Below you'll find density and mean nearest-neighbour distance of 10 crystals of space group P-3m1 that contain oxygen, as calculated with PET-OMat-S in UPET. The column for mean atomic mass doesn't depend on the calculations at all, only on the formula.

| crystal | mean atomic mass (u) | density (g/cm³) | mean nearest-neighbour distance (Å) |
|---|---|---|---|
| CsInMo2O8 | 47 | 3.660 | 1.93 |
| Na2NiGeO4 | 30 | 3.729 | 2.06 |
| Na2PdGeO4 | 36 | 4.136 | 2.12 |
| Na2PtGeO4 | 47 | 5.261 | 2.14 |
| Cr2NiO3 | 35 | 5.593 | 2.17 |
| Ba3SrMn4O12 | 46 | 5.764 | 2.12 |
| LaFeO3 | 49 | 5.986 | 2.20 |
| Ba3Nb2MnO9 | 53 | 6.028 | 2.20 |
| Ce2ZrO6 | 52 | 6.754 | 2.26 |
| In2O3 | 56 | 7.074 | 2.18 |

Ce2ZrO6 has the largest mean nearest-neighbour distance here (2.26 Å), and CsInMo2O8 the smallest (1.93 Å). In general, a higher density comes with a larger mean nearest-neighbour distance in this table. Against the tendency, Ba3SrMn4O12 and Na2PtGeO4 stand the other way round in mean nearest-neighbour distance: Ba3SrMn4O12 has the higher density (5.764 g/cm³ vs. 5.261 g/cm³), but a mean nearest-neighbour distance of 2.12 Å, which is smaller than 2.14 Å.